# Volume per atom and density of states near the Fermi level for a set of crystals that contain calcium

The table lists the volume per atom and density of states near the Fermi level of 7 crystals that contain calcium, calculated with SCAN in GPAW. The mean atomic mass in the table is not a result of the calculations but follows directly from the chemical formula.

| crystal | structure | volume per atom (Å³) | mean atomic mass (u) | DOS within 0.2 eV of the Fermi level (states/eV per atom) |
|---|---|---|---|---|
| CaAl2Si2 | P-3m1 | 21.032 | 30.04 | 0.09 |
| CaGa2 | cubic Laves | 20.348 | 59.84 | 0.43 |
| CaPd | CsCl type | 21.321 | 73.25 | 0.36 |
| CaCd | CsCl type | 27.194 | 76.24 | 0.57 |
| CaIn | CsCl type | 27.952 | 77.45 | 0.45 |
| CaIn2 | cubic Laves | 26.311 | 89.91 | 0.46 |
| CaZrIn3Sn3 | P4mm | 24.181 | 103.99 | 0.40 |

The highest density of states near the Fermi level in the table belongs to CaCd (0.57 states/eV per atom), the lowest to CaAl2Si2 (0.09 states/eV per atom). There is a tendency for a larger volume per atom to go with a higher density of states near the Fermi level.

The trend does not hold everywhere. Compared with CaGa2, CaPd has a larger volume per atom (21.321 Å³ against 20.348 Å³), but its density of states near the Fermi level is lower (0.36 states/eV per atom against 0.43 states/eV per atom). With 21.032 Å³ and 21.321 Å³, CaAl2Si2 and CaPd are nearly matched in volume per atom. In density of states near the Fermi level, however, they differ clearly: 0.09 states/eV per atom for CaAl2Si2 and 0.36 states/eV per atom for CaPd.